# Crystals of space group R-3m: longitudinal speed of sound, refractive index and elastic constant C13

The table lists 8 crystals of space group R-3m with their longitudinal speed of sound, refractive index and elastic constant C13, calculated with PBE in the unnamed code. Unlike the other columns, the mean atomic mass is fixed by the formula.

| crystal | longitudinal speed of sound (km/s) | long-wavelength refractive index | mean atomic mass (u) | C13 (GPa) |
|---|---|---|---|---|
| AgBiO2 | 3.853 | 2.54 | 87.2 | 75.4 |
| SrPbCl4 | 3.526 | 1.92 | 72.8 | 30.2 |
| Y3In2N5 | 6.300 | 3.01 | 56.6 | 80.5 |
| KYS2 | 5.134 | 2.18 | 48.0 | 22.3 |
| ScInN2 | 7.010 | 3.04 | 46.9 | 88.2 |
| Sc3In2N5 | 7.414 | 3.07 | 43.5 | 88.6 |
| AgHF2 | 3.268 | 1.53 | 36.7 | 34.6 |
| Si3Ge3N8 | 9.961 | 2.48 | 29.6 | 79.7 |

The highest longitudinal speed of sound in the table is found for Si3Ge3N8 (9.961 km/s), the lowest for AgHF2 (3.268 km/s). As a rule, the refractive index rises with the longitudinal speed of sound in this table. An exception is Si3Ge3N8: its longitudinal speed of sound is higher than that of Y3In2N5 (9.961 km/s against 6.300 km/s), yet its refractive index is lower (2.48 against 3.01). A mean longitudinal speed of sound of 7.671 km/s is found for the 4 crystals that contain nitrogen, against 3.945 km/s for the rest.